The table lists density of states near the Fermi level and Fermi velocity for 12 crystals of two elements, calculated with LAK in VASP. The crystal structures had been relaxed with PBEsol before these calculations. Mean atomic mass comes from the formula, not from the calculations.

\begin{tabular}{lrrrr}
\hline
crystal & structure & mean atomic mass (u) & DOS within 0.2 eV of the Fermi level (states/eV per atom) & mean Fermi velocity (×10⁵ m/s) \\
\hline
MnCo & WC type & 57 & 1.270 & 3.17 \\
Ta2Ni & antifluorite & 140 & 1.148 & 3.21 \\
AgMo3 & P4/mmm & 99 & 0.892 & 3.70 \\
Hf2Hg & I4/mmm & 186 & 0.593 & 4.29 \\
CuMo & P4/nmm & 80 & 0.507 & 4.62 \\
HgS & rock salt & 116 & 0.349 & 4.86 \\
Ta2C & CdI2 type & 125 & 0.207 & 5.51 \\
Nb2Mo & I4/mmm & 94 & 0.821 & 5.78 \\
IrRu & Cmmm & 147 & 0.842 & 7.42 \\
NbB2 & P6/mmm & 38 & 0.320 & 8.72 \\
Cu3Au & Cu3Au type & 97 & 0.276 & 9.05 \\
NaHg2 & P6/mmm & 141 & 0.306 & 9.94 \\
\hline
\end{tabular}

The density of states near the Fermi level and the Fermi velocity tend to move in opposite directions across the table. Counterexample: IrRu, density of states near the Fermi level 0.842 states/eV per atom, Fermi velocity 7.42 ×10⁵ m/s, against CuMo, density of states near the Fermi level 0.507 states/eV per atom, Fermi velocity 4.62 ×10⁵ m/s. The density of states near the Fermi level is higher for IrRu, the Fermi velocity higher. NbB2 and Ta2C also go against the tendency. The density of states near the Fermi level of NbB2 is higher, 0.320 states/eV per atom compared with 0.207 states/eV per atom, while the Fermi velocity of NbB2 is higher, 8.72 ×10⁵ m/s compared with 5.51 ×10⁵ m/s for Ta2C. MnCo has the highest density of states near the Fermi level in the table, 1.270 states/eV per atom, and Ta2C the lowest, 0.207 states/eV per atom.